# Calculated distance to the site's neighbours and maximum gap near the Fermi level for point defects in crystals that contain indium

This table collects calculated distance to the site's neighbours and maximum gap near the Fermi level for 11 point defects in crystals that contain indium, obtained with PBEsol in VASP 6.6.1.

| crystal | crystal structure | defect | mean distance to neighbours (Å) | max. gap near the Fermi level (eV) |
|---|---|---|---|---|
| Al2GaInSb4 | Cm | 25% Te | 2.82 | 0.21 |
| AlIn2Sb3 | Cm | 8.33% Ti | 2.71 | 0.29 |
| Y3InN4 | R-3m | Sn-doped, cell of 32 atoms | 2.33 | 0.42 |
| In5AgSe8 | P-42m | Zn-doped, cell of 28 atoms | 2.47 | 0.46 |
| InS | Pnnm | 6.25% Cd | 2.64 | 0.46 |
| ScIn3N4 | Pm | 12.5% C | 2.17 | 0.50 |
| AlIn2AsP2 | I-4m2 | S-doped, cell of 30 atoms | 2.61 | 0.87 |
| GaInSe2 | – | 11.1% Cd, sheet | 2.61 | 1.13 |
| Al2GaInN4 | P-42m | 12.5% Zn | 2.03 | 1.65 |
| ScAl2InO6 | R3 | Pb-doped, cell of 40 atoms | 2.26 | 1.91 |
| AlInO3 | R3c | W-doped, cell of 40 atoms | 2.10 | 2.53 |

The distance to the site's neighbours and the maximum gap near the Fermi level tend to move in opposite directions: a larger distance to the site's neighbours usually goes with a smaller maximum gap near the Fermi level. An exception is S-doped AlIn2AsP2, whose distance to the site's neighbours of 2.61 Å is larger than that of Sn-doped Y3InN4 (2.33 Å), while its maximum gap near the Fermi level, 0.87 eV, is larger than that of Sn-doped Y3InN4, 0.42 eV. Al2GaInSb4 with 25% Te has the largest distance to the site's neighbours in the table, 2.82 Å, and Al2GaInN4 with 12.5% Zn has the smallest, 2.03 Å. The 3 crystals that contain nitrogen have a mean distance to the site's neighbours of 2.18 Å, while the others have one of 2.53 Å.